For 10 crystals that contain aluminium, the band gaps were calculated with RPBE+D3 using VASP, and the results are collected in the table below. Before these calculations, all structures were relaxed using PBEsol. The mean atomic mass is not a result of the calculations. It follows directly from the chemical formula.

| crystal | structure | mean atomic mass (u) | band gap (eV) |
|---|---|---|---|
| Al2Ga4SbP5 | Pm | 50.79 | 0.7 |
| Al2TeC | R3m | 48.39 | 0.0 |
| AlInS3 | R32 | 47.60 | 1.7 |
| AlCu | P4/mmm | 45.26 | 0.0 |
| AlInO3 | R32 | 37.96 | 2.7 |
| Al2AsN | P3m1 | 35.72 | 0.0 |
| Al4AsP3 | Pm | 34.47 | 1.5 |
| Al4AsP3 | Amm2 | 34.47 | 1.4 |
| Al4AsP3 | Pmm2 | 34.47 | 1.4 |
| Al2PN | P3m1 | 24.74 | 0.0 |

The band gap and the mean atomic mass do not appear to be related in any clear way for these crystals.

Band gaps from RPBE+D3 are normally underestimated when compared with measurement.